**Calculated band gap and lattice parameter a of crystals of space group P-4m2**

This table gives band gap and lattice parameter a for 14 crystals of space group P-4m2. They were computed in the unnamed code at the r2SCAN+SOC level.

\begin{tabular}{lrr}
\hline
crystal & band gap (eV) & a (Å) \\
\hline
TaAl2W5 & 0.00 & 5.01 \\
RhIrMo6 & 0.00 & 4.96 \\
TiAl2W5 & 0.00 & 5.01 \\
Al2W5Mo & 0.00 & 4.98 \\
NbAl2W5 & 0.00 & 5.02 \\
In3AgAs2Se2 & 0.00 & 4.29 \\
ZnCdTe2 & 1.08 & 4.46 \\
Sc3AgAs2Se2 & 1.32 & 4.32 \\
Al3AgAs2Se2 & 1.60 & 3.99 \\
Hf3GeO8 & 1.67 & 3.50 \\
Hf3TiO8 & 2.72 & 3.53 \\
YTaO4 & 2.87 & 3.56 \\
Hf3SnO8 & 3.26 & 3.57 \\
ZrHf3O8 & 4.95 & 3.58 \\
\hline
\end{tabular}

The band gap and the lattice parameter a tend to move in opposite directions: a larger band gap usually goes with a smaller lattice parameter a. ZrHf3O8 departs from this pattern relative to Hf3GeO8. Its band gap is larger, 4.95 eV against 1.67 eV, while its lattice parameter a is larger, 3.58 Å against 3.50 Å. The same holds for ZnCdTe2 and In3AgAs2Se2: although the band gap of ZnCdTe2 is larger, at 1.08 eV against 0.00 eV for In3AgAs2Se2, the lattice parameter a of ZnCdTe2 is larger, at 4.46 Å against 4.29 Å.